Each row is one of 10 crystals that contain hafnium. The columns give elastic constant C11, entropy at 298 K, density and shear modulus. Every value was calculated with PET-OMAD-S, using UPET.

<table>
<tr><th>crystal</th><th>C11 (GPa)</th><th>entropy at 298 K (J/(K·mol of atoms))</th><th>density (g/cm³)</th><th>shear modulus (GPa)</th></tr>
<tr><td>Hf3TaB8 (P6/mmm)</td><td>541</td><td>15</td><td>11.665</td><td>205.73</td></tr>
<tr><td>HfTaC2 (P4/mmm)</td><td>477</td><td>20</td><td>13.843</td><td>168.00</td></tr>
<tr><td>HfMoC2 (P-3m1)</td><td>436</td><td>22</td><td>10.763</td><td>151.46</td></tr>
<tr><td>HfSiO4 (I4_1/amd)</td><td>418</td><td>15</td><td>6.988</td><td>107.62</td></tr>
<tr><td>HfPdRuSi2 (I-4m2)</td><td>274</td><td>29</td><td>9.711</td><td>92.21</td></tr>
<tr><td>HfSe (WC type)</td><td>216</td><td>33</td><td>11.380</td><td>91.12</td></tr>
<tr><td>Ba2HfO4 (I4/mmm)</td><td>232</td><td>29</td><td>7.479</td><td>59.83</td></tr>
<tr><td>HfPdSi (half-Heusler)</td><td>220</td><td>31</td><td>9.622</td><td>53.74</td></tr>
<tr><td>HfMo2 (cubic Laves)</td><td>239</td><td>34</td><td>11.684</td><td>47.05</td></tr>
<tr><td>HfSnS4 (I-4)</td><td>20</td><td>36</td><td>4.206</td><td>7.32</td></tr>
</table>

The trend is positive. A higher shear modulus usually comes with a higher elastic constant C11. The trend fails for HfSe and HfMo2. By shear modulus, HfSe is ahead: 91.12 GPa against 47.05 GPa. By elastic constant C11, the result is lower for HfSe: 216 GPa against 239 GPa. The elastic constant C11 spans from 20 GPa for HfSnS4 to 541 GPa for Hf3TaB8.